For 13 crystals that contain chlorine, we calculated the band gaps with PBE, using VASP 6.6.1. The results are collected in the table. Note the two steps: the structures were relaxed with PBEsol, and the properties were calculated afterwards with a different method. You do not need a calculation for the mean atomic mass: it is determined by the formula alone.

```
crystal       structure  band gap (eV)  mean atomic mass (u)
BaCl2             P-62m          4.545                  69.4
CsMg2TlCl6        P-6m2          4.519                  59.9
Na2HCl             R-3m          4.072                  20.6
CsPbCl3            Pnma          3.285                  89.3
Pb5Br8Cl2          P4/n          2.571                 116.4
CsSnI2Cl           Pmmm          1.587                 108.2
Li4PCl             R-3m          0.743                  15.7
Cs2Tl2I3Cl3         R3m          0.571                 116.2
Cs2PbI3Cl3          R3m          0.000                 106.7
FeCuCl4            Cmmm          0.000                  43.5
Cs2ScAgCl6       P4/mmm          0.000                  63.1
Tl2Cu2Br3Cl3         Cm          0.000                  88.2
Y2PCl3           P4/mmm          0.000                  52.5
```

If you sort the crystals by band gap, the mean atomic mass column shows no clear pattern.